Elastic constant C12 and elastic constant C33 for a set of crystals of three elements

The table below gives the elastic constant C12 and elastic constant C33 of 15 crystals of three elements. All values were calculated with PET-MAD-S 1.6 in UPET 0.3.1.

| crystal | C12 (GPa) | C33 (GPa) |
|---|---|---|
| LiPbN (P4_2/mmc) | 35 | 124.9 |
| HfTa5C6 (P-3m1) | 136 | 369.8 |
| YGa2N3 (P-3m1) | 156 | 433.1 |
| Hf5SiN8 (R-3m) | 154 | 338.6 |
| AlInS3 (R3c) | 70 | 142.6 |
| SrMg2Al (P4/mmm) | 22 | 61.2 |
| ZnPb2Te3 (I4/mmm) | 28 | 88.3 |
| Ta3NbC4 (R-3m) | 130 | 354.7 |
| Al4Sb3As (P3m1) | 38 | 116.8 |
| CdCu4S5 (R3m) | 68 | 134.6 |
| Ta2VN3 (P-6m2) | 154 | 769.6 |
| CaMgS2 (P4/mmm) | 43 | 141.9 |
| Si6GeSn3 (R3m) | 43 | 135.1 |
| LuAgS2 (R-3m) | 63 | 102.5 |
| TiAg4Se4 (I-42m) | 35 | 50.9 |

In most cases, the crystals with a higher elastic constant C12 are also those with a higher elastic constant C33. Compare CdCu4S5 with CaMgS2. The elastic constant C12 of CdCu4S5 is higher (68 GPa against 43 GPa), while its elastic constant C33 is lower (134.6 GPa against 141.9 GPa), contrary to the tendency. The elastic constant C33 ranges from 50.9 GPa for TiAg4Se4 to 769.6 GPa for Ta2VN3. Averaged over the 3 crystals that contain tantalum, the elastic constant C33 is 498.0 GPa. The remaining crystals give a mean of 155.9 GPa. The elastic constant C12 hardly differs between YGa2N3 (156 GPa) and Ta2VN3 (154 GPa), while the elastic constant C33 does: 433.1 GPa for YGa2N3, 769.6 GPa for Ta2VN3.